## Calculated mean nearest-neighbour distance and formation energy across crystals that contain hafnium

Calculations with MACE-MPA-0+D3(BJ) in MACE supplied the mean nearest-neighbour distance and formation energy shown here for 8 crystals that contain hafnium. Unlike the other columns, the mean atomic mass comes directly from the formula, not from calculation.

```
crystal,structure,mean nearest-neighbour distance (Å),mean atomic mass (u),formation energy (eV/atom)
HfTiAs2Br2,Pm,2.608,89,-0.90
Zr3HfSe8,C2/c,2.633,90,-1.20
Zr3HfS8,C2/c,2.503,59,-1.53
Hf4SiGe3O16,P-43m,1.751,51,-2.71
HfGeO4,Pmn2_1,1.950,53,-2.77
HfSi2O6,C2,1.662,37,-3.14
ZrHfSi2O8,I-4,1.743,38,-3.34
Zr3HfO8,C2/c,2.072,48,-3.61
```

Crystals with a larger mean nearest-neighbour distance mostly have a higher mean atomic mass as well, though not without exceptions. For Zr3HfO8 (mean nearest-neighbour distance 2.072 Å, mean atomic mass 48 u) and Hf4SiGe3O16 (mean nearest-neighbour distance 1.751 Å, mean atomic mass 51 u), the tendency fails: the larger mean nearest-neighbour distance belongs to Zr3HfO8, yet its mean atomic mass is lower. For Zr3HfO8 2.072 Å, Zr3HfS8 2.503 Å, Zr3HfSe8 2.633 Å, where one element moves down its group, the mean nearest-neighbour distance goes up at every step.